**Comparing surface energy, ionisation energy, band gap and mean nearest-neighbour distance across films that contain carbon**

The table gives calculated values for 7 films that contain carbon. It shows the surface energy, ionisation energy, band gap and mean nearest-neighbour distance. We used r2SCAN+rVV10 in the unnamed code for all of them.

| crystal | crystal structure | film | surface energy (J/m²) | ionisation energy (eV) | band gap (eV) | mean nearest-neighbour distance (Å) |
|---|---|---|---|---|---|---|
| KCSN(010) | Pbcm | 9.9 Å | 0.3 | 6.2 | 4.681 | 1.700 |
| K2PtC2(11-20) | P-3m1 | 10.4 Å | 0.5 | 2.3 | 0.739 | 2.023 |
| MgCN2(11-20) | P6_3/mmc | 4.9 Å | 1.0 | 5.1 | 3.181 | 1.431 |
| SiGe2Pb3C6(10-10) | P31m | 5.2 Å | 1.1 | 4.7 | 0.202 | 1.870 |
| Si3PbC4(11-20) | P3m1 | 6.5 Å | 1.4 | 4.6 | 0.529 | 1.802 |
| SiC2(11-20) | P3m1 | 5.9 Å | 1.8 | 5.2 | 0.553 | 1.614 |
| WSiC2(11-20) | P3m1 | 7.7 Å | 2.4 | 4.9 | 0.177 | 1.883 |

KCSN(010) has the highest ionisation energy in the table, at 6.2 eV. K2PtC2(11-20) has the lowest ionisation energy, at 2.3 eV. The ionisation energy and the mean nearest-neighbour distance tend to move in opposite directions. A crystal with a higher ionisation energy usually has a smaller mean nearest-neighbour distance. The trend does not hold for KCSN(010) and MgCN2(11-20). KCSN(010) has an ionisation energy of 6.2 eV and MgCN2(11-20) one of 5.1 eV. Still, the mean nearest-neighbour distance of KCSN(010) is larger: 1.700 Å against 1.431 Å.